Films that contain silicon: ionisation energy, electron affinity and minimum direct gap

The following table collects the ionisation energy, electron affinity and minimum direct gap for 6 films that contain silicon. Every entry comes from a calculation with PBE+D4 in VASP. A relaxation with PBEsol provided the crystal structures for these calculations.

| crystal | crystal structure | film | ionisation energy (eV) | electron affinity (eV) | minimum direct gap (eV) |
|---|---|---|---|---|---|
| SiO2(0001) | P3_221 | 10.9 Å | 8.351 | 4.57 | 3.8 |
| CaAl2Si2(11-20) | P-3m1 | 4.1 Å | 4.381 | 3.66 | 0.9 |
| SrAl2Si2(11-20) | P-3m1 | 8.4 Å | 3.637 | 3.21 | 0.8 |
| Si2N2O(110) | Cmc2_1 | 14.1 Å | 6.703 | 2.96 | 3.9 |
| SrCaSi(010) | Pnma | 9.8 Å | 2.865 | 2.54 | 0.4 |
| SiC(10-10) | wurtzite | 10.7 Å, H-capped | 4.967 | 2.24 | 3.0 |

Now compare minimum direct gap with ionisation energy. On the whole, the crystals with a larger minimum direct gap are also the ones whose ionisation energy is higher. An exception appears with Si2N2O(110) and SiO2(0001). Although Si2N2O(110) has the larger minimum direct gap (3.9 eV against 3.8 eV), its ionisation energy of 6.703 eV is lower than the 8.351 eV of SiO2(0001). The largest minimum direct gap in the table belongs to Si2N2O(110) (3.9 eV). The smallest belongs to SrCaSi(010) (0.4 eV).